A table of Fermi velocity, shear modulus and bulk modulus for elemental crystals

This table brings together 10 elemental crystals and their Fermi velocity, shear modulus and bulk modulus. The numbers come from PBE+D3(BJ) calculations run in VASP.

| crystal | mean Fermi velocity (×10⁵ m/s) | shear modulus (GPa) | bulk modulus (GPa) |
|---|---|---|---|
| Cs (fcc) | 5.40 | 1 | 2.1 |
| K (fcc) | 8.14 | 1 | 4.1 |
| Ba (fcc) | 2.63 | 4 | 8.4 |
| In (I4/mmm) | 14.91 | 4 | 41.7 |
| Se (Pbam) | 10.13 | 18 | 56.1 |
| S (Pm-3m) | 14.89 | 19 | 93.0 |
| Sb (hcp) | 11.30 | 21 | 56.5 |
| Al (fcc) | 14.26 | 35 | 87.5 |
| As (Pm-3m) | 15.98 | 42 | 85.9 |
| Cu (fcc) | 11.04 | 62 | 165.3 |

As a rule of thumb, the shear modulus tends to be higher where the bulk modulus is higher. There are exceptions. Not all crystals follow this pattern. The bulk modulus is higher for S (93.0 GPa) than for As (85.9 GPa), whereas the shear modulus of S (19 GPa) is lower than that of As (42 GPa). Looking down the bulk modulus column, the largest value belongs to Cu (165.3 GPa) and the smallest to Cs (2.1 GPa).